## Calculated defect formation energy and gap between filled and empty levels of point defects in crystals that contain aluminium

The table below lists the defect formation energy and gap between filled and empty levels of 9 point defects in crystals that contain aluminium, all calculated with PBEsol in SIESTA 5.4.2.

```
crystal,crystal structure,defect,defect formation energy (eV),gap between filled and empty levels (eV)
AlGaIn2O6,Cm,"Ga-on-In antisite (site 1 of 2), cell of 30 atoms",-0.65,1.83
AlGa2InP4,I-42m,"Ga-on-In antisite, cell of 32 atoms",-0.43,1.47
Al5As4P,R3m,"P-on-As antisite (site 3 of 4), cell of 40 atoms",-0.24,1.30
AlIn2N3,Cmc2_1,"In-on-Al antisite, cell of 36 atoms",3.65,0.95
Y2Sc2AlN5,R-3m,"Sc-on-Y antisite, cell of 30 atoms",-0.67,0.12
Sc7AlN8,C2/m,"Sc vacancy (site 1 of 4), cell of 31 atoms",9.87,0.00
AlGaIn6N8,P3m1,"N vacancy (site 1 of 4), cell of 31 atoms",2.50,0.00
Sc2AlInN4,P3m1,"N vacancy (next to 1 Al and 3 Sc), cell of 31 atoms",4.61,0.00
MgZnAl4O8,F-43m,"Al vacancy, cell of 27 atoms",12.20,0.00
```

Crystals with a higher defect formation energy mostly have a smaller gap between filled and empty levels. The Ga-on-In antisite in AlGa2InP4 and the Sc-on-Y antisite in Y2Sc2AlN5 go against the tendency. Although the defect formation energy of the Ga-on-In antisite in AlGa2InP4 is higher (-0.43 eV versus -0.67 eV), its gap between filled and empty levels is larger than that of the Sc-on-Y antisite in Y2Sc2AlN5 (1.47 eV versus 0.12 eV). The 5 crystals that contain nitrogen have a mean gap between filled and empty levels of 0.21 eV, the others one of 1.15 eV. The energies below are for neutral defects, with atoms exchanged with the pure elements.